For 7 crystals of three elements, volume per atom and density were computed with UPET 0.3.1 at the PET-OMat-S level and are collected below.

| crystal | structure | volume per atom (Å³) | density (g/cm³) |
|---|---|---|---|
| K4ZnBi2 | C222_1 | 42.9 | 3.54 |
| Mg8Se3S5 | P3m1 | 24.5 | 2.51 |
| Sm2CuS4 | I4/mmm | 20.9 | 5.59 |
| Li3SeS2 | P4/mmm | 16.1 | 2.82 |
| RhIrW2 | Pmma | 15.1 | 18.27 |
| TaSeN | P2_1/c | 14.8 | 10.26 |
| VSiGe | Fdd2 | 13.8 | 6.08 |

Among all entries, K4ZnBi2 has the largest volume per atom at 42.9 Å³, while VSiGe has the smallest at 13.8 Å³. In general, volume per atom falls as density rises in this set.

Compared with VSiGe, RhIrW2 has a higher density (18.27 g/cm³ versus 6.08 g/cm³) and yet a larger volume per atom (15.1 Å³ versus 13.8 Å³). Although RhIrW2 has the larger volume per atom, it is the denser of the two. The reason is its higher mean atomic mass, 165.70 u against 50.55 u for VSiGe, since density equals mean atomic mass over volume per atom.